### Table of ionisation energy, electron affinity and band gap for films that contain calcium

The ionisation energy, electron affinity and band gap in this table rest on calculations with PBE in GPAW and cover 8 films that contain calcium.

| crystal | crystal structure | film | ionisation energy (eV) | electron affinity (eV) | band gap (eV) |
|---|---|---|---|---|---|
| CaV2O6(110) | C2/m | 3.5 Å | 7.02 | 4.4 | 2.61 |
| CaZn2As2(10-11) | P-3m1 | 12.9 Å | 4.63 | 3.9 | 0.75 |
| CaMg2Bi2(11-20) | P-3m1 | 4.8 Å | 4.53 | 3.3 | 1.27 |
| CaMgH4(100) | P2_1/m | 11.5 Å | 5.81 | 3.2 | 2.62 |
| CaIF(11-20) | P6_3/mmc | 5.5 Å | 5.90 | 2.0 | 3.85 |
| CaCN2(11-20) | R-3m | 3.7 Å | 5.41 | 1.9 | 3.47 |
| CaPbO2(100) | Pmma | 7.4 Å | 3.24 | 1.8 | 1.44 |
| SrCa2F6(110) | Immm | 9.8 Å | 7.84 | 1.4 | 6.44 |

The table places SrCa2F6(110) at the top in ionisation energy with 7.84 eV and CaPbO2(100) at the bottom with 3.24 eV. The table shows a tendency for the ionisation energy to be higher when the band gap is larger. One exception involves CaCN2(11-20) and CaV2O6(110). The band gap of CaCN2(11-20) (3.47 eV) exceeds that of CaV2O6(110) (2.61 eV), while its ionisation energy (5.41 eV) is lower than that of CaV2O6(110) (7.02 eV).